**The minimum direct gap and ionisation energy of films that contain oxygen**

The following data cover 9 films that contain oxygen. Their minimum direct gap and ionisation energy were calculated with PBEsol, using CP2K. The geometries were taken from an earlier relaxation with HSE06.

```
crystal,crystal structure,film,minimum direct gap (eV),ionisation energy (eV)
Sr3SiO(100),Pnma,14.1 Å,0.267,1.633
Ba2Cu2O3(100),C2/m,19.4 Å,1.964,3.391
Ba2Sn3O8(110),C2/m,5.7 Å,2.141,4.824
MgGeO3(10-11),R-3,12.3 Å,2.551,5.904
NbGaO4(001),P2/c,4.9 Å,2.690,7.104
TeO2(100),P2_12_12_1,4.3 Å,3.423,5.906
HfO2(100),P2_1/c,5.0 Å,3.750,7.566
LaNbO4(110),C2/c,14.6 Å,4.064,5.260
LaTaO4(110),Cmc2_1,3.8 Å,4.214,5.915
```

Of the crystals listed, LaTaO4(110) has the largest minimum direct gap (4.214 eV) and Sr3SiO(100) the smallest minimum direct gap (0.267 eV). There is a general tendency for a larger minimum direct gap to be accompanied by a higher ionisation energy. One departure from the tendency involves LaNbO4(110) and NbGaO4(001). Although LaNbO4(110) has the larger minimum direct gap of the two, at 4.064 eV against 2.690 eV, its ionisation energy of 5.260 eV is lower than the 7.104 eV of NbGaO4(001). LaTaO4(110) and HfO2(100) likewise break the trend. The minimum direct gap of LaTaO4(110) is larger, at 4.214 eV compared with 3.750 eV, whereas its ionisation energy is lower: 5.915 eV against 7.566 eV for HfO2(100).